The maximum zone-centre phonon frequency without LO shift, lattice parameter b, minimum optical phonon frequency and volume per atom of crystals of space group C222 that contain molybdenum

The table lists the maximum zone-centre phonon frequency without LO shift, lattice parameter b, minimum optical phonon frequency and volume per atom of 11 crystals of space group C222 that contain molybdenum. All values were calculated with MACE-MPA-0 in MACE 0.3.16.

| crystal | max. phonon at Γ, no LO shift (cm⁻¹) | b (Å) | min. optical phonon at Γ (cm⁻¹) | volume per atom (Å³) |
|---|---|---|---|---|
| NbAl6Mo2 | 307 | 8.418 | -56.99 | 15.8 |
| Hf2WMoSi8 | 341 | 8.828 | 69.99 | 14.8 |
| Ti2MoSi4Ge2 | 371 | 8.306 | 150.83 | 14.5 |
| Ta2WMoSi8 | 371 | 8.743 | 95.20 | 13.9 |
| Zr2WMoSi8 | 371 | 8.869 | 77.85 | 15.0 |
| Nb2MoSi6 | 396 | 8.203 | 166.94 | 14.3 |
| Ta2MoSi6 | 402 | 8.164 | 133.10 | 14.1 |
| NbMo2Si6 | 408 | 8.099 | 163.11 | 13.8 |
| WMo2Si6 | 427 | 8.012 | 138.77 | 13.4 |
| ZrHfMo2O8 | 711 | 10.555 | 100.94 | 14.2 |
| Ti2NbMoO8 | 778 | 9.963 | -116.26 | 13.0 |

Crystals with a higher minimum optical phonon frequency mostly have a smaller lattice parameter b. ZrHfMo2O8 and NbAl6Mo2 break the tendency. With 100.94 cm⁻¹, the minimum optical phonon frequency of ZrHfMo2O8 is higher than the -56.99 cm⁻¹ of NbAl6Mo2. Its lattice parameter b, 10.555 Å, is larger than the 8.418 Å of NbAl6Mo2. The tendency fails for Nb2MoSi6 and WMo2Si6 too. With 166.94 cm⁻¹ against 138.77 cm⁻¹, Nb2MoSi6 has the higher minimum optical phonon frequency. Its lattice parameter b, 8.203 Å, is larger than the 8.012 Å found for WMo2Si6. 8 crystals in the table contain silicon. Their mean lattice parameter b is 8.403 Å. The others average 9.645 Å. ZrHfMo2O8 has the largest lattice parameter b in the table, at 10.555 Å. WMo2Si6 has the smallest, at 8.012 Å.

In the table, negative phonon frequencies stand for imaginary ones. An imaginary frequency means the structure is not stable in this form.